### Longitudinal speed of sound and band gap for a set of crystals that contain chlorine

Listed here are 8 crystals that contain chlorine together with their longitudinal speed of sound and band gap, each calculated with PBEsol in the unnamed code.

| crystal | longitudinal speed of sound (km/s) | band gap (eV) |
|---|---|---|
| Sr5Br8Cl2 (P4/n) | 3.4 | 4.49 |
| AgBiPCl (Pmn2_1) | 3.1 | 0.70 |
| K2WCl6 (Fm-3m) | 2.8 | 0.00 |
| LaScBr4Cl2 (Pm) | 2.4 | 2.30 |
| CsRbSnCl6 (F-43m) | 2.4 | 2.52 |
| Rb3W2Cl9 (P6_3/mmc) | 2.4 | 1.16 |
| ScBr2Cl (Pm) | 2.4 | 2.28 |
| Cs2PtI2Cl2 (Cmmm) | 1.9 | 1.42 |

The band gap and the longitudinal speed of sound do not appear to be related in any clear way here. Of the crystals in the table, Sr5Br8Cl2 has the highest longitudinal speed of sound (3.4 km/s) and Cs2PtI2Cl2 the lowest (1.9 km/s).